Listed below are the band gap and electron affinity of 14 films with (010) faces. All values were obtained from calculations with HSE06@PBE in GPAW. The geometries were taken from an earlier relaxation with PBEsol.

| crystal | crystal structure | film | band gap (eV) | electron affinity (eV) |
|---|---|---|---|---|
| Ge2TeS(010) | Cm | 8.0 Å | 1.191 | 3.80 |
| Ga4Sb2AsP(010) | Cm | 8.3 Å | 1.361 | 3.75 |
| NaBiS2(010) | Fdd2 | 5.8 Å | 1.538 | 3.71 |
| Sn2TeS(010) | Cm | 4.3 Å | 1.593 | 3.50 |
| AgBi2S3Br(010) | P2_1/m | 8.0 Å | 1.776 | 4.10 |
| AlGaInP3(010) | Imm2 | 7.9 Å | 1.918 | 3.89 |
| Sn2PbO3(010) | P2_1/m | 3.9 Å | 2.287 | 3.16 |
| Cd3Se2S(010) | Imm2 | 6.4 Å | 2.435 | 3.88 |
| ZnSiS3(010) | Cc | 11.1 Å | 2.789 | 3.92 |
| ZnBeTeS(010) | Cm | 7.7 Å | 3.208 | 3.03 |
| ZnSiN2(010) | Pna2_1 | 15.6 Å | 4.105 | 3.01 |
| Li3AlGa2O6(010) | C2/m | 13.0 Å | 4.434 | 2.63 |
| K4NaCl5(010) | Immm | 9.2 Å | 6.191 | 1.07 |
| K3Na2Cl5(010) | Immm | 12.1 Å | 6.249 | 1.07 |

Crystals with a larger band gap mostly have a smaller electron affinity. An exception is found in ZnSiS3(010) and NaBiS2(010): ZnSiS3(010) has the larger band gap of the two (2.789 eV against 1.538 eV), yet its electron affinity is larger than that of NaBiS2(010) (3.92 eV against 3.71 eV).